Crystals of space group P-62m and their formation energy and volume per atom

Here are 19 crystals of space group P-62m, and for each one we've got the formation energy and volume per atom, computed with r2SCAN using GPAW.

| crystal | formation energy (eV/atom) | volume per atom (Å³) |
|---|---|---|
| MnFeSb | 0.1543 | 16.381 |
| Hf5Cd | 0.0349 | 21.966 |
| TiPdGe | -0.7135 | 15.557 |
| V10Si3Pb3 | 0.0325 | 15.604 |
| TaN | -1.3511 | 11.362 |
| Ti3Co3Si2Sn | -0.5466 | 13.951 |
| Y3TiO6 | -3.4354 | 17.052 |
| TiRuGe | -0.6852 | 14.940 |
| GaAg2 | -0.0250 | 16.701 |
| Ta5NbN6 | -1.3540 | 11.359 |
| CaAgGe | -0.4409 | 21.437 |
| CaAgAs | -0.8964 | 21.457 |
| Hf3Cu4As2 | -0.5225 | 15.434 |
| Ta3Nb2WC6 | -0.2562 | 11.320 |
| Zr6FeS2 | -0.7780 | 18.260 |
| HfRhSi | -1.0820 | 15.706 |
| Pt2Si | -0.6348 | 14.648 |
| LuPtSn | -1.1320 | 20.822 |
| V3Ag2TeS6 | -0.8524 | 17.824 |

There's no obvious trend connecting formation energy with volume per atom in these data.